Each row of the table is one of 8 niobium vacancies. The columns hold defect formation energy, outward shift of the neighbours and maximum shift of a host atom. These were obtained from calculations with LDA in VASP 6.6.1.

```
crystal   crystal structure                        defect  defect formation energy (eV)  mean outward shift of neighbours (Å)  max. shift of a host atom (Å)
TaNbC2               P4/mmm  Nb vacancy, cell of 31 atoms                           5.0                                  0.01                           0.06
NbSi2                I4/mmm  Nb vacancy, cell of 26 atoms                           3.1                                  0.04                           0.08
TaNbC                  P2/m  Nb vacancy, cell of 23 atoms                           5.2                                  0.06                           0.09
HfNbN2                P-3m1  Nb vacancy, cell of 31 atoms                           3.1                                  0.07                           0.09
NbSiC2               P6_3mc  Nb vacancy, cell of 31 atoms                           3.8                                  0.09                           0.31
Nb3CN2                  R32  Nb vacancy, cell of 23 atoms                           4.7                                  0.13                           0.14
TaNbO5                   Pm  Nb vacancy, cell of 27 atoms                          16.2                                  0.33                           1.44
Nb3Ga3N8                P-6  Nb vacancy, cell of 27 atoms                           9.8                                  0.55                           1.16
```

The outward shift of the neighbours ranges from 0.01 Å for the Nb vacancy in TaNbC2 to 0.55 Å for the Nb vacancy in Nb3Ga3N8. In this table, a larger outward shift of the neighbours tends to go with a larger maximum shift of a host atom. The tendency has exceptions. Compare the Nb vacancy in Nb3CN2 with the Nb vacancy in NbSiC2. The outward shift of the neighbours is 0.13 Å for the Nb vacancy in Nb3CN2 and 0.09 Å for the Nb vacancy in NbSiC2, so it is larger for the Nb vacancy in Nb3CN2. The maximum shift of a host atom is 0.14 Å for the Nb vacancy in Nb3CN2 and 0.31 Å for the Nb vacancy in NbSiC2, which is smaller for the Nb vacancy in Nb3CN2.